### Aluminium-doped crystals that contain oxygen and their substitution energy and distance to the site's neighbours

Here we look at 16 aluminium-doped crystals that contain oxygen. For each one, PBEsol calculations in VASP gave the substitution energy and distance to the site's neighbours shown in the table.

```
crystal,crystal structure,defect,substitution energy (eV),mean distance to neighbours (Å)
HfZn2SnO6,R3,"Al-doped, cell of 40 atoms",-2.111,1.89
CrO2,P4_2/mnm,"Al-doped, cell of 24 atoms",-1.875,1.89
Fe2SnPbO6,R3,"Al-doped, cell of 40 atoms",-3.067,2.02
ZnSiO3,R32,"Al-doped, cell of 40 atoms",0.555,1.92
MgZnO2,Amm2,"Al-doped, cell of 24 atoms",-1.599,1.97
MnCr2O4,spinel,"Al-doped, cell of 28 atoms",-1.978,1.82
TiSiO4,F-43m,"Al-doped, cell of 24 atoms",2.551,1.74
MgZn2O3,P3m1,"Al-doped, cell of 36 atoms",-2.624,1.80
IrRuO4,P-42_1m,"Al-doped, cell of 24 atoms",-4.510,1.91
PbO2,P4_2/mnm,"Al-doped, cell of 24 atoms",-3.212,1.96
Sr2HfSnO6,C2/m,"Al-doped, cell of 40 atoms",-1.169,1.96
Si3SnO8,Pmmm,"Al-doped, cell of 36 atoms",1.009,1.89
SnO2,P4_2/mnm,"Al-doped, cell of 24 atoms",-1.155,1.95
LiTiO2,R-3m,"Al-doped, cell of 28 atoms",0.663,1.93
V2Pb3O8,C2,"Al-doped, cell of 26 atoms",-1.354,2.47
GeFe2O4,spinel,"Al-doped, cell of 28 atoms",-3.576,1.78
```

Among these crystals, Al-doped TiSiO4 has the smallest distance to the site's neighbours (1.74 Å) and Al-doped V2Pb3O8 the largest (2.47 Å). Knowing the distance to the site's neighbours of a crystal here tells you little about its substitution energy. Al-doped IrRuO4 and Al-doped LiTiO2 have nearly the same distance to the site's neighbours (1.91 Å and 1.93 Å), but their substitution energy differs clearly: −4.510 eV against 0.663 eV.

We treat the defects as neutral and take the pure elements as the source and sink of atoms for their energies.